This table lists the Debye temperature, mean nearest-neighbour distance and shear modulus of 14 crystals that contain cadmium, calculated with WC in SIESTA 5.4.2.

<table>
<tr><th>crystal</th><th>structure</th><th>elastic Debye temperature (K)</th><th>mean nearest-neighbour distance (Å)</th><th>shear modulus (GPa)</th></tr>
<tr><td>MgZnCd2O4</td><td>P-4m2</td><td>276.79</td><td>2.0421</td><td>22</td></tr>
<tr><td>MgZn2CdO4</td><td>I-42m</td><td>344.47</td><td>2.0062</td><td>31</td></tr>
<tr><td>ZnCdO2</td><td>Cm</td><td>239.08</td><td>2.0301</td><td>18</td></tr>
<tr><td>ZnCdSn2Sb4</td><td>I-4</td><td>192.44</td><td>2.7279</td><td>19</td></tr>
<tr><td>HgCdSe2</td><td>P-4m2</td><td>145.10</td><td>2.6633</td><td>12</td></tr>
<tr><td>ZnCd3Te4</td><td>P-43m</td><td>159.24</td><td>2.7222</td><td>13</td></tr>
<tr><td>ZnCdO2</td><td>Pmc2_1</td><td>248.97</td><td>2.0143</td><td>20</td></tr>
<tr><td>Mg2ZnCdSe4</td><td>P-42m</td><td>218.56</td><td>2.5343</td><td>16</td></tr>
<tr><td>Cd3HgSe4</td><td>P-43m</td><td>157.07</td><td>2.6459</td><td>13</td></tr>
<tr><td>CdHg3Se4</td><td>P-43m</td><td>137.80</td><td>2.6595</td><td>12</td></tr>
<tr><td>Zn3CdO4</td><td>P-43m</td><td>365.22</td><td>2.0060</td><td>39</td></tr>
<tr><td>CdSe</td><td>zinc blende</td><td>178.23</td><td>2.6254</td><td>15</td></tr>
<tr><td>ZnCd3O4</td><td>P-43m</td><td>226.99</td><td>2.0607</td><td>18</td></tr>
<tr><td>HfCdN2</td><td>I4_1/amd</td><td>422.73</td><td>2.2081</td><td>92</td></tr>
</table>

Values of the Debye temperature lie between 137.80 K, for CdHg3Se4, and 422.73 K, for HfCdN2. Across the table, the Debye temperature mostly rises with the shear modulus, though not in every case.

One case that departs from this is ZnCdSn2Sb4, whose shear modulus of 19 GPa exceeds the 18 GPa of ZnCdO2 (Cm), while its Debye temperature of 192.44 K is lower than the 239.08 K of ZnCdO2 (Cm). For the 3 crystals that contain mercury, the Debye temperature averages 146.66 K. The other crystals average 261.16 K.